# Computed outward shift of the neighbours, defect formation energy and maximum shift of a host atom of point defects in crystals that contain palladium

The table below lists the outward shift of the neighbours, defect formation energy and maximum shift of a host atom of 11 point defects in crystals that contain palladium, calculated with PET-OMat-S in UPET.

```
crystal     crystal structure                                                                               defect  mean outward shift of neighbours (Å)  defect formation energy (eV)  max. shift of a host atom (Å)
Lu2Pd2Pb               P4/mbm                                                         Lu vacancy, cell of 29 atoms                                -0.003                           2.8                           0.09
InPd5As                P4/mmm                                                  Pd-on-As antisite, cell of 28 atoms                                 0.090                           2.8                           0.09
PdPt3Si3Ge                 Pm                     Pt vacancy (next to 1 Ge, 2 Pd, 2 Pt and 5 Si), cell of 31 atoms                                -0.086                           2.2                           0.22
FePd                NiAs type                                                         Pd vacancy, cell of 35 atoms                                -0.040                           1.8                           0.04
FeNi4Pd2Pt               Pmm2  Ni vacancy (site 2 of 4), −0.5% biaxial strain in the (010) plane, cell of 31 atoms                                -0.011                           1.2                           0.05
Pd                        hcp                                                         Pd vacancy, cell of 35 atoms                                -0.046                           1.1                           0.05
Pd2Si                  I4/mmm         Si-on-Pd antisite, +1.5% biaxial strain in the (001) plane, cell of 24 atoms                                -0.004                           0.9                           0.01
HfPdBi                   I4mm                                                  Bi-on-Hf antisite, cell of 27 atoms                                 0.330                           0.7                           0.33
AuPd3Sn2                P-3m1                                                         Au vacancy, cell of 35 atoms                                -0.029                           0.4                           0.21
FeCoPd                   Imm2                                                  Fe-on-Co antisite, cell of 27 atoms                                 0.001                           0.0                           0.01
BaPd2TeC                 P4mm                                                          C vacancy, cell of 29 atoms                                 0.068                          -2.2                           0.44
```

The defect formation energy did not follow the outward shift of the neighbours in any evident way.